### Results for sheets that contain cadmium, ionisation energy, layer spacing, mean nearest-neighbour distance and minimum direct gap

Below are the ionisation energy, layer spacing, mean nearest-neighbour distance and minimum direct gap for 8 sheets that contain cadmium, calculated with r2SCAN+D3(BJ) as implemented in VASP.

\begin{tabular}{lrrrrr}
\hline
crystal & form & ionisation energy (eV) & layer spacing (Å) & mean nearest-neighbour distance (Å) & minimum direct gap (eV) \\
\hline
CdCl2 & 4 layers & 8.3 & 5.870 & 2.643 & 4.323 \\
MgCd2Cl6 & 3 layers & 8.3 & 5.884 & 2.539 & 4.637 \\
Zn3CdCl8 & 2 layers & 8.2 & 5.891 & 2.481 & 4.923 \\
Cd3Br4Cl2 & 2 layers & 7.7 & 6.246 & 2.710 & 3.923 \\
CdBr2 & parallel, Br over Br & 7.6 & 6.989 & 2.788 & 3.775 \\
CdGeBr6 & 2 layers & 7.2 & 6.160 & 2.532 & 1.859 \\
Cd2I3Cl & 3 layers & 6.6 & 6.843 & 2.871 & 2.473 \\
CdI2 & 2 layers & 6.6 & 6.945 & 3.002 & 2.971 \\
\hline
\end{tabular}

There is a general tendency for the mean nearest-neighbour distance to be larger where the layer spacing is larger, with some exceptions. This does not hold for Zn3CdCl8 and CdCl2: the layer spacing of Zn3CdCl8 is larger (5.891 Å compared with 5.870 Å), but its mean nearest-neighbour distance is smaller, 2.481 Å against 2.643 Å. CdI2 has the largest mean nearest-neighbour distance in the table at 3.002 Å, while Zn3CdCl8 has the smallest at 2.481 Å.